Survey of mean nearest-neighbour distance, formation energy and bulk modulus across crystals of space group P2_1

This section reports calculated mean nearest-neighbour distance, formation energy and bulk modulus for 11 crystals of space group P2_1. All values come from PET-OMat-S calculations carried out in UPET 0.3.1.

| crystal | mean nearest-neighbour distance (Å) | formation energy (eV/atom) | bulk modulus (GPa) |
|---|---|---|---|
| FePtSi2 | 2.39 | -0.4299 | 197 |
| PdRuSi2 | 2.47 | -0.5567 | 196 |
| CoPtSi2 | 2.38 | -0.4372 | 190 |
| VCrSi2 | 2.36 | -0.3575 | 175 |
| CoNiSiGe | 2.35 | -0.3273 | 170 |
| Al2NiPt | 2.48 | -0.8446 | 165 |
| FeMoGe2 | 2.44 | -0.0512 | 147 |
| PdMoGe2 | 2.56 | -0.2012 | 144 |
| Mn2AlSb | 2.56 | -0.0184 | 109 |
| AlInAg2Se4 | 2.49 | -0.4502 | 41 |
| ZnTl2Br4 | 2.70 | -1.0417 | 8 |

The bulk modulus and the mean nearest-neighbour distance broadly move in opposite directions: entries whose bulk modulus is higher mostly have a mean nearest-neighbour distance that is smaller. One departure from the trend involves FePtSi2 and CoNiSiGe. The bulk modulus is 197 GPa for FePtSi2 and 170 GPa for CoNiSiGe, whereas the mean nearest-neighbour distance is 2.39 Å and 2.35 Å respectively, so the mean nearest-neighbour distance of FePtSi2 is larger despite its higher bulk modulus. Another exception is found in PdRuSi2 and VCrSi2. Although PdRuSi2 has the higher bulk modulus, at 196 GPa compared with 175 GPa, its mean nearest-neighbour distance is larger, being 2.47 Å against 2.36 Å for VCrSi2. The highest bulk modulus in the table belongs to FePtSi2 (197 GPa). The lowest bulk modulus belongs to ZnTl2Br4 (8 GPa). The 5 crystals that contain silicon have a mean bulk modulus of 186 GPa, against 102 GPa for the rest.